# Calculated volume per atom and band gap of crystals of space group R-3

The data set covers 16 crystals of space group R-3. Their volume per atom and band gap are computed values, from PBEsol calculations run in CP2K. With PBEsol, calculated band gaps generally fall below the measured ones. Please bear in mind that some of these crystals exist only on paper, and calculations like these do not show which can be made.

| crystal | volume per atom (Å³) | band gap (eV) |
|---|---|---|
| AlGaS3 | 17.8 | 1.45 |
| ScAlO3 | 9.8 | 4.60 |
| La2TiPbO6 | 15.0 | 2.04 |
| Li2MoGeS6 | 17.4 | 0.00 |
| PdSnBr6 | 28.5 | 0.00 |
| Li2TaNbO6 | 10.6 | 2.84 |
| Al3InO6 | 10.6 | 3.50 |
| Sc2O3 | 12.2 | 4.13 |
| CaMnC2O6 | 11.2 | 2.32 |
| Li2NbBiSe6 | 22.7 | 0.00 |
| CaMgC2O6 | 10.9 | 5.08 |
| Li2BiSbS6 | 21.6 | 0.00 |
| SiSn3O8 | 10.5 | 0.74 |
| PdSnCl6 | 24.0 | 0.00 |
| Al2O3 | 9.1 | 5.55 |
| Li2MoGeO6 | 9.7 | 2.24 |

There is a broad tendency for a larger band gap to go with a smaller volume per atom. One counter-example is Sc2O3, whose band gap of 4.13 eV is larger than the 0.74 eV of SiSn3O8. Even so, its volume per atom is larger, at 12.2 Å³ compared with 10.5 Å³. CaMgC2O6 is a further exception: its band gap of 5.08 eV is larger than the 2.24 eV of Li2MoGeO6, yet its volume per atom of 10.9 Å³ is larger than that of Li2MoGeO6 (9.7 Å³). PdSnBr6 has the largest volume per atom of all entries, at 28.5 Å³. At the other end is Al2O3, with 9.1 Å³. The 10 crystals that contain oxygen have a mean volume per atom of 11.0 Å³. For the remaining entries the mean is 22.0 Å³.